For 10 crystals of four elements, mean nearest-neighbour distance, formation energy and minimum direct gap were computed using PBEsol in GPAW, and the results are collected below.

| crystal | structure | mean nearest-neighbour distance (Å) | formation energy (eV/atom) | minimum direct gap (eV) |
|---|---|---|---|---|
| K4BeAsP | R3m | 2.75 | -0.38 | 1.1 |
| MgCuHBr2 | P2/m | 2.25 | -0.52 | 1.6 |
| GaCuSeS | I2_12_12_1 | 2.32 | -0.53 | 0.4 |
| Ba3Ta4Pb3S16 | C2/m | 2.42 | -1.07 | 1.8 |
| Cs4HfPbCl12 | R-3m | 2.75 | -1.77 | 1.7 |
| NbSi2BiO8 | I-4m2 | 1.74 | -2.34 | 1.0 |
| Hf2SiGeO8 | P2/m | 1.90 | -2.75 | 1.7 |
| Ba3CaNb2O9 | P6_3/mmc | 2.14 | -3.02 | 3.2 |
| BaCaTi2O6 | P4/mmm | 2.10 | -3.17 | 2.1 |
| CsRbHfF6 | P3m1 | 2.23 | -3.42 | 7.3 |

The formation energy ranges from -3.42 eV/atom for CsRbHfF6 to -0.38 eV/atom for K4BeAsP. In general, the formation energy falls as the minimum direct gap rises, with a few departures. Compare K4BeAsP with GaCuSeS. The minimum direct gap of K4BeAsP is 1.1 eV, that of GaCuSeS 0.4 eV, and yet the formation energy of K4BeAsP (-0.38 eV/atom) is higher than that of GaCuSeS (-0.53 eV/atom). Likewise for MgCuHBr2 against NbSi2BiO8: the minimum direct gap of MgCuHBr2 is larger, 1.6 eV against 1.0 eV, yet its formation energy is higher, -0.52 eV/atom against -2.34 eV/atom. The 4 crystals that contain oxygen have a mean formation energy of -2.82 eV/atom. The others average -1.28 eV/atom. Caution: being calculated does not mean a crystal can be made. Some in this list exist only on paper.